Calculations with PBE in CP2K gave the densities of states near the Fermi level listed here for 11 crystals that contain indium. Before these calculations, the crystal structures were relaxed with LDA. The mean atomic mass was derived from the formula rather than computed.

| crystal | structure | DOS within 0.2 eV of the Fermi level (states/eV per atom) | mean atomic mass (u) |
|---|---|---|---|
| ZrInIr4 | F-43m | 0.777 | 162 |
| InPt2As | Pmn2_1 | 0.288 | 145 |
| LuIn3 | Cu3Au type | 0.425 | 130 |
| ZrHfIn | Ima2 | 0.875 | 128 |
| GaInSb2 | P3m1 | 0.021 | 107 |
| GaInSbAs | R3m | 0.087 | 95 |
| Al2InBSb4 | R3m | 0.060 | 83 |
| InNi2As | Pmn2_1 | 0.321 | 77 |
| GaInAsN | R3m | 0.097 | 68 |
| GaInAsN | P3m1 | 0.344 | 68 |
| Mn6ZnInN2 | P4/mmm | 0.725 | 54 |

Of all entries, the density of states near the Fermi level was highest for ZrHfIn (0.875 states/eV per atom) and lowest for GaInSb2 (0.021 states/eV per atom). In this set, the mean atomic mass did not follow the density of states near the Fermi level in any recognisable pattern.